Listed are 9 crystals of space group Pmmm that contain oxygen with their lattice parameter b and band gap, as calculated with PW91 in SIESTA.

| crystal | b (Å) | band gap (eV) |
|---|---|---|
| GeSn3O8 | 6.734 | 0.000 |
| Ti3GeO8 | 6.523 | 1.202 |
| Hf3GeO8 | 6.743 | 1.164 |
| V3WO8 | 6.561 | 0.000 |
| BaSrZrHfO6 | 5.917 | 3.315 |
| Si3GeO8 | 6.073 | 3.160 |
| Ti2VWO8 | 6.586 | 0.000 |
| Nb3WO8 | 7.027 | 0.000 |
| Ta3WO8 | 7.041 | 0.000 |

The largest lattice parameter b, 7.041 Å, belongs to Ta3WO8, the smallest, 5.917 Å, to BaSrZrHfO6. The band gap broadly runs against the lattice parameter b: crystals whose lattice parameter b is larger mostly have a smaller band gap. Although the lattice parameter b of Hf3GeO8 is larger than that of V3WO8 (6.743 Å against 6.561 Å), its band gap is larger (1.164 eV against 0.000 eV). The series V3WO8 6.561 Å, Nb3WO8 7.027 Å, Ta3WO8 7.041 Å, differing by one element down a group, shows a lattice parameter b rising at every step.

Measured band gaps are usually larger than those obtained with PW91.